Distance to the site's neighbours, substitution energy and change in volume per atom for gallium-doped crystals

This page collects calculated distance to the site's neighbours, substitution energy and change in volume per atom for 16 gallium-doped crystals. The calculations used PET-MAD-S 1.6 as implemented in UPET.

| crystal | crystal structure | defect | mean distance to neighbours (Å) | substitution energy (eV) | change in volume (%) |
|---|---|---|---|---|---|
| Si14GeSn | P-42m | Ga-doped, cell of 32 atoms | 2.40 | 0.1 | 0.537 |
| Ge5C | I-4m2 | Ga-doped, cell of 30 atoms | 2.48 | -3.0 | 3.742 |
| AlAs | NiAs type | Ga-doped, cell of 48 atoms | 2.67 | 0.7 | 0.260 |
| YCuAs2 | P4/nmm | Ga-doped, cell of 32 atoms | 2.43 | 1.6 | 0.017 |
| SnSe | rock salt | Ga-doped, cell of 32 atoms | 3.00 | 0.2 | -1.267 |
| Si7Sn | P-43m | Ga-doped, cell of 32 atoms | 2.42 | 0.0 | 0.555 |
| RhSi | P2_13 | Ga-doped, cell of 32 atoms | 2.56 | 0.0 | 0.843 |
| GeSn7 | P-43m | Ga-doped, cell of 32 atoms | 2.68 | -0.1 | -0.188 |
| SrPtAs | P6_3/mmc | Ga-doped, cell of 24 atoms | 2.47 | 0.6 | 0.345 |
| SiGe | Pm | Ga-doped, cell of 24 atoms | 2.39 | 0.1 | 0.716 |
| TiAlRu2 | Heusler | Ga-doped, cell of 32 atoms | 2.61 | 0.4 | 0.011 |
| Mg3CuO4 | Pm-3m | Ga-doped, cell of 32 atoms | 1.99 | -2.5 | 1.091 |
| TiTaAlC | P-3m1 | Ga-doped, cell of 32 atoms | 2.96 | -0.1 | -0.282 |
| Co4SiGe3 | R3 | Ga-doped, cell of 32 atoms | 2.62 | 0.3 | 0.796 |
| CuPdSi2Ge2 | R3m | Ga-doped, cell of 24 atoms | 2.76 | -0.8 | 0.266 |
| CuAuSn2 | R3 | Ga-doped, cell of 24 atoms | 2.80 | 0.5 | 0.164 |

The largest change in volume per atom in the table belongs to Ga-doped Ge5C (3.742 %), the smallest to Ga-doped SnSe (-1.267 %). The distance to the site's neighbours mostly runs against the change in volume per atom. A crystal whose change in volume per atom is larger usually has a smaller distance to the site's neighbours. Compare Ga-doped Co4SiGe3 and Ga-doped YCuAs2: the change in volume per atom of Ga-doped Co4SiGe3 is larger (0.796 % against 0.017 %), while its distance to the site's neighbours of 2.62 Å is larger than the 2.43 Å of Ga-doped YCuAs2.

All defects are treated as neutral. Defect energies refer to exchange of atoms with the pure elements.